Below you find the minimum direct gap and volume per atom of 17 crystals of space group R3m. None of these values were measured. They were calculated with SCAN in VASP.

```
crystal     minimum direct gap (eV)  volume per atom (Å³)
AlInSbAs                      0.279                28.680
AlTlAsP                       0.386                24.747
MgGeN2                        0.503                11.978
GeS                           0.535                20.386
Zn2TeSe                       0.964                25.341
Al5Sb2P3                      0.994                23.740
InBN2                         1.133                10.534
Ga2AsP                        1.271                21.446
Si3Ge                         1.474                20.631
ZrAlAg2BO6                    1.558                12.767
AlBP2                         1.925                15.897
NaNbO3                        3.649                12.701
GaBN2                         3.709                 8.598
Sc2O3                         4.029                12.279
AlBN2                         4.587                 8.170
ScAlO3                        4.920                10.342
NaCNO                         5.136                13.505
```

Now compare the volume per atom with the minimum direct gap. Crystals with a larger volume per atom mostly have a smaller minimum direct gap. This is a tendency, not a strict rule. The trend has exceptions, and Si3Ge and MgGeN2 are one example. Si3Ge has a larger volume per atom than MgGeN2 (20.631 Å³ versus 11.978 Å³). Still, the minimum direct gap of Si3Ge is larger (1.474 eV versus 0.503 eV). Now split the table into two groups. 5 crystals contain oxygen. Their mean minimum direct gap is 3.858 eV. The remaining crystals have a mean minimum direct gap of 1.480 eV.